Below are maximum shift of a host atom and outward shift of the neighbours of 14 point defects in crystals that contain nitrogen. All values come from PBEsol calculations in VASP.

```
crystal	crystal structure	defect	max. shift of a host atom (Å)	mean outward shift of neighbours (Å)
AlGa5N6	P31m	N vacancy (site 1 of 3), cell of 35 atoms	0.07	-0.07
Al2GaN3	P6_3mc	N vacancy (next to 3 Al and 1 Ga), cell of 47 atoms	0.13	-0.04
ZrWN2	P-6	N vacancy, cell of 35 atoms	0.12	-0.03
Nb6C5N	P-31m	N-on-C antisite (site 3 of 3), cell of 36 atoms	0.03	0.01
In3P2N	P3m1	N vacancy, +0.8% biaxial strain in the (0001) plane, cell of 23 atoms	0.53	0.03
Zr2Hf2C3N	R-3m	N vacancy, cell of 31 atoms	0.05	0.05
Ga2PN	P3m1	Ga-on-P antisite (site 3 of 3), cell of 36 atoms	0.14	0.05
YSc2InN4	P2/m	In-on-Sc antisite (site 2 of 2), cell of 32 atoms	0.06	0.05
Ti4C3N	Pm-3m	Ti vacancy (next to 4 C and 2 N), cell of 31 atoms	0.09	0.07
Y2InN3	I4/mmm	N vacancy (next to 1 In and 5 Y), cell of 29 atoms	0.14	0.07
YN	rock salt	N vacancy, cell of 31 atoms	0.08	0.08
Hf5CN4	R-3m	Hf vacancy (site 1 of 3), cell of 29 atoms	0.11	0.10
Zr4CN3	P4/mmm	N vacancy (site 2 of 2), +2.4% biaxial strain in the (001) plane, cell of 31 atoms	0.11	0.10
ScInN2	Pmc2_1	Sc vacancy, cell of 31 atoms	0.33	0.23
```

The largest outward shift of the neighbours is found for the Sc vacancy in ScInN2 and the smallest outward shift of the neighbours for the N vacancy in AlGa5N6, at 0.23 Å and -0.07 Å. The maximum shift of a host atom and the outward shift of the neighbours show no clear relation in this table. Averaged over the 3 crystals that contain gallium, the outward shift of the neighbours is -0.02 Å. For the rest it is 0.07 Å.